## Computed values of change in volume per atom and maximum atomic spin moment across titanium-doped crystals

Listed below are 9 titanium-doped crystals together with their change in volume per atom and maximum atomic spin moment. Each value is the result of a PBEsol calculation performed in the unnamed code.

```
crystal,crystal structure,defect,change in volume (%),max. spin moment of an atom (μB)
MnPt3,Cu3Au type,"Ti-doped, cell of 32 atoms",0.236,3.78
MnPd2,Pnma,"Ti-doped, cell of 24 atoms",0.461,3.77
Ca2VO3,C2/m,"Ti-doped, cell of 48 atoms",0.102,2.07
ZnTe,zinc blende,"Ti-doped, cell of 32 atoms",0.978,1.49
ZnS,wurtzite,"Ti-doped, cell of 36 atoms",0.915,1.35
GaAlSb2,I-42d,"Ti-doped, cell of 40 atoms",0.356,0.80
Ga2Te3,I4_1md,"Ti-doped, cell of 30 atoms",-0.254,0.76
InP,zinc blende,"Ti-doped, cell of 32 atoms",-0.756,0.64
ScVO4,I4_1/amd,"Ti-doped, cell of 48 atoms",0.785,0.11
```

No crystal in the table exceeds the change in volume per atom of Ti-doped ZnTe, which is 0.978 %, and none falls below that of Ti-doped InP, which is −0.756 %. No clear relation between the maximum atomic spin moment and the change in volume per atom can be seen in this table.